### Results for crystals that contain cobalt: formation energy, volume per atom and density of states near the Fermi level

The table lists formation energy, volume per atom and density of states near the Fermi level for 7 crystals that contain cobalt, calculated with PBE in VASP. Unlike the other columns, the mean atomic mass needs no calculation: the formula fixes it.

```
crystal     structure  formation energy (eV/atom)  volume per atom (Å³)  mean atomic mass (u)  DOS within 0.2 eV of the Fermi level (states/eV per atom)
MnCoNi3Pt3      P-4m2                       -0.17                 13.17                 109.4                                                       1.05
TiCo6W         P4/mmm                       -0.18                 11.48                  73.2                                                       0.95
CoCuSn2         P-6m2                       -0.01                 18.17                  90.0                                                       0.77
ZrHfCo4Si4       Cmmm                       -0.79                 13.44                  61.8                                                       0.54
Al6CoNiRu        P3m1                       -0.35                 15.75                  42.3                                                       0.53
CaCo2Ge2       I4/mmm                       -0.47                 16.37                  60.6                                                       0.47
Al2CoCu2         Imm2                       -0.15                 12.78                  48.0                                                       0.46
```

As a rule, though not without exceptions, a crystal with a higher density of states near the Fermi level also has a higher mean atomic mass. The comparison between TiCo6W and CoCuSn2 breaks the pattern. The density of states near the Fermi level is 0.95 states/eV per atom for TiCo6W and 0.77 states/eV per atom for CoCuSn2, but the mean atomic mass of TiCo6W, 73.2 u, is lower than the 90.0 u found for CoCuSn2. Of all entries, MnCoNi3Pt3 has the highest density of states near the Fermi level at 1.05 states/eV per atom, while Al2CoCu2 has the lowest at 0.46 states/eV per atom.